The table lists 15 crystals of two elements with their effective electron mass, mean nearest-neighbour distance and Young's modulus, calculated with r2SCAN in VASP.

| crystal | structure | electron mass (mₑ) | mean nearest-neighbour distance (Å) | Young's modulus (GPa) |
|---|---|---|---|---|
| SiC | wurtzite | 0.351 | 1.8825 | 469.2 |
| BP | zinc blende | 0.302 | 1.9624 | 391.7 |
| HfO2 | Pca2_1 | 1.883 | 2.0523 | 313.0 |
| SnO2 | Pa-3 | 0.173 | 2.0820 | 298.8 |
| InF3 | R-3c | 0.499 | 2.0825 | 51.5 |
| ScN | P6_3/mmc | 0.400 | 2.1496 | 196.8 |
| BiF3 | ReO3 type | 0.455 | 2.2598 | 67.3 |
| SiGe | wurtzite | 0.276 | 2.3998 | 152.9 |
| CrSi2 | P6_422 | 0.897 | 2.4529 | 418.2 |
| InP | zinc blende | 0.075 | 2.5569 | 89.1 |
| CuI | zinc blende | 0.182 | 2.6065 | 44.0 |
| Sr3As2 | R-3c | 0.207 | 3.0822 | 38.6 |
| SrSe | rock salt | 0.391 | 3.1396 | 73.5 |
| CsI | rock salt | 0.359 | 3.8963 | 11.3 |
| CsI | CsCl type | 0.299 | 3.9956 | 18.7 |

A larger mean nearest-neighbour distance tends to go with a lower Young's modulus, though not in every case. Against the tendency, the Young's modulus of CrSi2 is higher than that of InF3 (418.2 GPa against 51.5 GPa), although CrSi2 has the larger mean nearest-neighbour distance (2.4529 Å against 2.0825 Å).

An exception is also observed between InP and BiF3. With mean nearest-neighbour distance values of 2.5569 Å and 2.2598 Å, the larger mean nearest-neighbour distance belongs to InP. However, the Young's modulus of InP (89.1 GPa) is higher than that of BiF3 (67.3 GPa). Averaged over the 3 crystals that contain silicon, the Young's modulus is 346.8 GPa. Over the remaining crystals it is 132.9 GPa.